## Surface energy, density of states near the Fermi level and work function for films that contain gold

For 10 films that contain gold, the table lists surface energy, density of states near the Fermi level and work function as calculated at the r2SCAN level in VASP.

| crystal | crystal structure | film | surface energy (J/m²) | DOS within 0.2 eV of the Fermi level (states/eV per atom) | work function (eV) |
|---|---|---|---|---|---|
| Zn5Au(10-10) | P-62m | 12.4 Å | 1.00 | 0.220 | 3.89 |
| MgAl2AgAu2(10-10) | P-3m1 | 11.6 Å | 1.20 | 0.280 | 4.73 |
| GaAu(100) | Pnma | 6.1 Å | 0.87 | 0.338 | 4.47 |
| BaAu5(10-10) | P6/mmm | 16.0 Å | 0.95 | 0.339 | 4.47 |
| AgAu(11-20) | WC type | 5.7 Å | 1.04 | 0.345 | 4.53 |
| AuSn(110) | CsCl type | 9.9 Å | 0.39 | 0.426 | 4.35 |
| AgAu3(111) | Cu3Au type | 7.0 Å | 0.92 | 0.464 | 5.05 |
| TiAu4(101) | I4/m | 6.7 Å | 1.51 | 0.666 | 5.01 |
| Ca3Au(010) | Pnma | 14.6 Å | 0.53 | 0.822 | 2.73 |
| V8Au(101) | I4/mmm | 8.7 Å | 2.69 | 1.323 | 3.73 |

The surface energy and the work function do not follow each other in any clear way here. AgAu3(111) has the largest work function in the table, at 5.05 eV, and Ca3Au(010) the smallest, at 2.73 eV.